### Calculated density, elastic constant C12 and elastic constant C44 of crystals of three elements

The following values of density, elastic constant C12 and elastic constant C44 were obtained from PBE calculations in VASP for 13 crystals of three elements. The densities obtained with PBE are usually slightly too low, because the volumes it gives are slightly larger than measured.

| crystal | density (g/cm³) | C12 (GPa) | C44 (GPa) |
|---|---|---|---|
| BaCd2As2 (P-3m1) | 5.977 | 25.71 | 22.7 |
| TiInO3 (cubic perovskite) | 5.813 | 121.64 | 63.2 |
| GdLuO3 (P3m1) | 9.292 | 144.34 | 74.9 |
| La2Se2S (P-6m2) | 4.425 | 62.38 | 5.7 |
| LiHgO (P4/mmm) | 8.892 | 9.37 | 17.8 |
| Cs2PbF6 (Fm-3m) | 4.564 | 8.70 | 4.3 |
| SiSnC2 (P3m1) | 5.296 | 84.66 | 94.9 |
| ScAlO3 (R-3) | 3.866 | 158.61 | 101.0 |
| NiPdBi2 (P-3m1) | 11.206 | 72.60 | 41.6 |
| AlBP2 (P-4m2) | 2.585 | 29.12 | 89.1 |
| Ca2NCl (P-3m1) | 2.747 | 38.24 | 12.8 |
| ZnCo3C (Pm-3m) | 8.113 | 115.85 | 90.9 |
| HfVN2 (P4/mmm) | 10.141 | 200.70 | 116.2 |

In most cases, the crystals with a higher elastic constant C44 are also those with a higher elastic constant C12. The tendency does not hold for every pair. For BaCd2As2, the elastic constant C44 is higher than for La2Se2S (22.7 GPa and 5.7 GPa), but the elastic constant C12 is lower (25.71 GPa and 62.38 GPa). The tendency is also not followed by SiSnC2 relative to GdLuO3. At 94.9 GPa, the elastic constant C44 of SiSnC2 is higher than that of GdLuO3 (74.9 GPa), whereas the elastic constant C12 of SiSnC2, at 84.66 GPa, is lower than that of GdLuO3, at 144.34 GPa. The elastic constant C12 ranges from 8.70 GPa for Cs2PbF6 to 200.70 GPa for HfVN2.